This table gives volume per atom and density for 7 crystals that contain thallium. They were computed in the unnamed code at the PBE level. The mean atomic mass is not a calculated result but follows from the formula.

| crystal | volume per atom (Å³) | mean atomic mass (u) | density (g/cm³) |
|---|---|---|---|
| CsTl (CsCl type) | 50.7 | 168.6 | 5.52 |
| BeTl3 (Cu3Au type) | 26.1 | 155.5 | 9.90 |
| Tl2Cl (cubic Laves) | 33.1 | 148.1 | 7.43 |
| Zn2Tl (P-3m1) | 21.6 | 111.7 | 8.58 |
| TlCu3 (P6_3/mmc) | 15.2 | 98.8 | 10.77 |
| Be2Tl (I4/mmm) | 16.1 | 74.1 | 7.63 |
| Ca4AlTl (F-43m) | 35.5 | 65.3 | 3.05 |

- A higher density is, as a rule, accompanied by a smaller volume per atom.
- BeTl3 and Be2Tl go against this tendency. The density of BeTl3 is higher (9.90 g/cm³ against 7.63 g/cm³), yet its volume per atom is larger: 26.1 Å³ against 16.1 Å³.
- The higher density of BeTl3 compared with Be2Tl comes from heavier atoms. Their mean mass is 155.5 u against 74.1 u, which more than offsets the larger volume per atom of BeTl3, since density is mass over volume per atom.
- Of all entries, TlCu3 has the highest density (10.77 g/cm³) and Ca4AlTl the lowest (3.05 g/cm³).